Shear modulus and minimum optical phonon frequency of crystals of space group P3m1

Table 1 gives calculated values of shear modulus and minimum optical phonon frequency for 10 crystals of space group P3m1. The calculations used PBEsol and were run in VASP 6.6.1.

```
crystal,shear modulus (GPa),min. optical phonon at Γ (cm⁻¹)
Si11Sn,50.06,48
ZnCdNF,18.91,52
AgGaS2,25.39,60
In2AuPd2,27.36,71
Si2PbC3,115.83,103
Al2InN3,85.22,105
AlCoCu,59.78,112
AlBAsN,102.09,129
AlWN2,102.99,172
HfTiCN,155.48,198
```

Where the minimum optical phonon frequency is higher, the shear modulus is usually higher as well. One exception concerns AgGaS2 and Si11Sn. Of the two, AgGaS2 has the higher minimum optical phonon frequency, at 60 cm⁻¹ compared with 48 cm⁻¹. Its shear modulus of 25.39 GPa is nevertheless lower than the 50.06 GPa found for Si11Sn. AlCoCu likewise breaks the pattern relative to Si2PbC3. It has the higher minimum optical phonon frequency of the two, 112 cm⁻¹ compared with 103 cm⁻¹. Its shear modulus is nonetheless lower, 59.78 GPa compared with 115.83 GPa. The mean minimum optical phonon frequency is 131 cm⁻¹ over the 5 crystals that contain nitrogen. Over all other crystals it is 79 cm⁻¹. At 198 cm⁻¹, the minimum optical phonon frequency of HfTiCN is the highest in the set. At 48 cm⁻¹, that of Si11Sn is the lowest.